**Films that contain nitrogen: density of states near the Fermi level, surface energy, work function and mean nearest-neighbour distance**

The density of states near the Fermi level, surface energy, work function and mean nearest-neighbour distance in this table were calculated for 9 films that contain nitrogen with PBEsol. The calculations were run in the unnamed plane-wave code.

```
crystal         crystal structure    film  DOS within 0.2 eV of the Fermi level (states/eV per atom)  surface energy (J/m²)  work function (eV)  mean nearest-neighbour distance (Å)
Nb2N3(10-10)                P-3m1   7.8 Å                                                      0.242                    2.2                 3.7                               1.7943
HfN(001)                rock salt  13.5 Å                                                      0.272                    1.7                 2.3                               2.1987
Zr2HfN3(010)                 Immm   6.8 Å                                                      0.322                    1.6                 2.3                               2.1990
Y4TaN5(110)                    I4  10.5 Å                                                      0.360                    1.9                 2.1                               2.2051
Ti2VCN2(11-20)               P3m1   8.9 Å                                                      0.413                    3.0                 3.6                               1.9924
VMoN2(10-10)                P-3m1   9.6 Å                                                      0.500                    2.4                 4.4                               2.0219
ZrTiN2(110)                P4/mmm   4.4 Å                                                      0.524                    1.5                 2.5                               2.1102
Nb2N(10-10)                 P-31m   9.1 Å                                                      0.708                    3.0                 3.8                               2.0929
Hf2CN(10-10)                P-3m1   5.5 Å                                                      0.753                    2.7                 3.5                               2.1857
```

Crystals with a larger mean nearest-neighbour distance mostly have a smaller work function. For VMoN2(10-10) (mean nearest-neighbour distance 2.0219 Å, work function 4.4 eV) and Nb2N3(10-10) (mean nearest-neighbour distance 1.7943 Å, work function 3.7 eV), the tendency fails: the larger mean nearest-neighbour distance belongs to VMoN2(10-10), yet its work function is larger.

Among these crystals, VMoN2(10-10) has the largest work function, at 4.4 eV, and Y4TaN5(110) the smallest, at 2.1 eV. Zr2HfN3(010) and Hf2CN(10-10) have nearly the same mean nearest-neighbour distance, 2.1990 Å and 2.1857 Å, but clearly different work functions, 2.3 eV and 3.5 eV.